Computed maximum atomic spin moment and maximum gap near the Fermi level of point defects in crystals that contain selenium

The table below lists the maximum atomic spin moment and maximum gap near the Fermi level of 11 point defects in crystals that contain selenium, calculated with r2SCAN+rVV10 in the unnamed plane-wave code. Before these calculations, the structures were relaxed with a different method, r2SCAN.

\begin{tabular}{lrrrr}
\hline
crystal & crystal structure & defect & max. spin moment of an atom (μB) & max. gap near the Fermi level (eV) \\
\hline
MgSe & wurtzite & Si-doped, cell of 72 atoms & 0.8 & 1.079 \\
Cu3PSe4 & Pmn2\_1 & Mn-doped, cell of 32 atoms & 4.1 & 0.218 \\
Zn2SeS & P3m1 & Fe-doped, cell of 32 atoms & 3.4 & 1.001 \\
Mg2Cd3Se4S & Imm2 & Cd vacancy (next to 1 S and 3 Se), cell of 29 atoms & 0.3 & 1.627 \\
WMoSe2S2 & – & Bi-doped, sheet, cell of 36 atoms & 0.1 & 1.108 \\
GaInSe2 & – & Pb-doped, sheet, cell of 32 atoms & 0.1 & 0.704 \\
Na2H6SeSO10 & P1 & Hg-doped, cell of 40 atoms & 0.3 & 2.264 \\
SrGa2Te2Se2 & Cccm & Sb-doped, cell of 28 atoms & 0.3 & 0.652 \\
MnCdSe2 & Cm & H interstitial, cell of 33 atoms & 4.3 & 1.158 \\
MgZn6Te2Se5 & R3m & Sb-doped, cell of 42 atoms & 0.4 & 0.625 \\
MgCu2SiSe4 & Pmn2\_1 & Cl-doped, cell of 32 atoms & 0.3 & 0.670 \\
\hline
\end{tabular}

I see no clear relation between the maximum atomic spin moment and the maximum gap near the Fermi level in this table. For the 4 crystals that contain sulfur, the maximum gap near the Fermi level averages 1.500 eV. The remaining crystals average 0.729 eV.